**Table of net spin moment per atom, volume per atom and band gap on the k-point mesh for crystals that contain zinc**

Below are calculated values of net spin moment per atom, volume per atom and band gap on the k-point mesh for 13 crystals that contain zinc. The calculations used PBE+U in VASP. Gaps under 0.1 eV are given as zero. Unlike the other columns, the mean atomic mass follows directly from the formula.

```
crystal                 net moment per atom (μB)  volume per atom (Å³)  gap on the k-point mesh (eV)  mean atomic mass (u)
Mn3ZnO7 (R-3)                                0.8                  11.3                           1.6                    31
MnZn3Cr8O16 (C222)                           0.2                  11.0                           2.7                    33
Zn4CrAlO7 (P6_3/mmc)                         0.2                  11.4                           1.8                    35
VZn2O4 (Imma)                                0.0                  11.1                           1.8                    35
Na2Zn4Ni2O7 (P4_2/mnm)                       0.0                  12.7                           1.0                    36
Y4Mn3ZnO12 (P-1)                             0.6                  11.5                           0.7                    39
MnZnAg2F7 (Imma)                             0.4                  14.2                           0.3                    43
Ba3V2ZnO9 (P-3m1)                            0.0                  13.0                           1.6                    48
MnZn2Bi2O8 (P2_1/c)                          0.2                  14.4                           0.0                    56
EuZn4Cu (Cmmm)                               1.2                  18.8                           0.0                    80
Gd3Zn2Si3 (Cmcm)                             2.8                  20.3                           0.0                    86
Gd5Zn3Au9Si4 (P-6)                           1.7                  19.6                           0.0                   137
Gd2Zn3Au6 (R-3c)                             1.3                  19.9                           0.0                   154
```

Averaged over the 3 crystals that contain gadolinium, the net spin moment per atom is 1.9 μB. Averaged over all others, it is 0.4 μB. The net spin moment per atom tends to fall as the band gap on the k-point mesh rises. Some crystals do not follow this. Compare Mn3ZnO7 with MnZn2Bi2O8. The band gap on the k-point mesh of Mn3ZnO7 is larger, at 1.6 eV versus 0.0 eV. Its net spin moment per atom, at 0.8 μB versus 0.2 μB, is larger all the same.